**Exercise: mean nearest-neighbour distance and density for a set of crystals that contain zirconium**

The values in the table were not taken from experiment but calculated with r2SCAN in the unnamed code: they gave the mean nearest-neighbour distance and density of 13 crystals that contain zirconium.

| crystal | mean nearest-neighbour distance (Å) | density (g/cm³) |
|---|---|---|
| ZrHf3O8 (Amm2) | 2.062 | 9.370 |
| ZrRuAs (P-62m) | 2.611 | 9.016 |
| ZrNbMo2N4 (P2/m) | 2.198 | 8.370 |
| Lu3ZrP4 (Pm-3m) | 2.722 | 7.615 |
| ZrTaWMoSi8 (P2) | 2.523 | 7.416 |
| Zr4As3N (Pm-3m) | 2.645 | 6.769 |
| ZrHfO4 (C2/m) | 2.063 | 6.512 |
| ZrNbB4 (Pmmm) | 2.025 | 6.466 |
| Zr3NbO8 (I4/mmm) | 2.179 | 6.331 |
| ZrNiSi2Ge2 (C2) | 2.566 | 6.171 |
| ZrCuSi2 (P4/nmm) | 2.535 | 5.661 |
| ZrC (R3m) | 2.190 | 5.241 |
| Ca2ZrSnO6 (I4/m) | 2.129 | 4.983 |

In this table, the density and the mean nearest-neighbour distance showed no clear relation to each other.